**A table of crystals of space group Im-3m that contain lanthanum with their formation energy and band gap**

We calculated the formation energy and band gap for 10 crystals of space group Im-3m that contain lanthanum with PBEsol in VASP. The results are given in the table. Unlike the other columns, the mean atomic mass was not calculated but taken from the chemical formula.

```
crystal      formation energy (eV/atom)  band gap (eV)  mean atomic mass (u)
LaSc3Al4O12                     -3.0929          1.710                 28.68
Sr3Ca4La                         0.0715          0.000                 70.26
La3YSc4O12                      -3.3750          2.598                 43.87
LiLa3Ag4                        -0.1531          0.000                106.89
La3Al4BiO12                     -3.1277          3.779                 46.28
La3YAl4O12                      -3.4198          3.256                 40.28
La3YTi4O12                      -3.2778          0.000                 44.45
Li3LaAg4                        -0.0397          0.000                 73.90
La3ScAl4O12                     -3.3232          2.400                 38.08
La3YFe4O12                      -2.4541          0.000                 46.05
```

The 4 crystals that contain aluminium had a mean band gap of 2.786 eV, against 0.433 eV for the rest. On the whole, the formation energy was lower where the band gap was larger. Comparing LaSc3Al4O12 with La3YTi4O12 gave a counterexample. The band gap of LaSc3Al4O12, 1.710 eV, was larger than that of La3YTi4O12, 0.000 eV, whereas its formation energy, -3.0929 eV/atom, was higher than the -3.2778 eV/atom found for La3YTi4O12.